We start with a table of 6 crystals of space group F-43m. Its columns show the band gap, mean nearest-neighbour distance and density, each calculated with VASP at the BLYP level.

```
crystal    band gap (eV)  mean nearest-neighbour distance (Å)  density (g/cm³)
TiSiO4              3.83                                1.670            1.818
ZrSiO4              4.87                                1.696            2.098
SnSiO4              2.57                                1.679            2.517
HfSiO4              4.76                                1.691            3.154
BaSrMgWO6           2.75                                2.166            6.401
ZnFeCoSi            0.00                                2.552            6.754
```

Broadly speaking, where the mean nearest-neighbour distance is larger, the density is higher as well. Not every pair follows this. The density of ZrSiO4 (2.098 g/cm³) is lower than that of SnSiO4 (2.517 g/cm³), even though ZrSiO4 has a larger mean nearest-neighbour distance, 1.696 Å against 1.679 Å.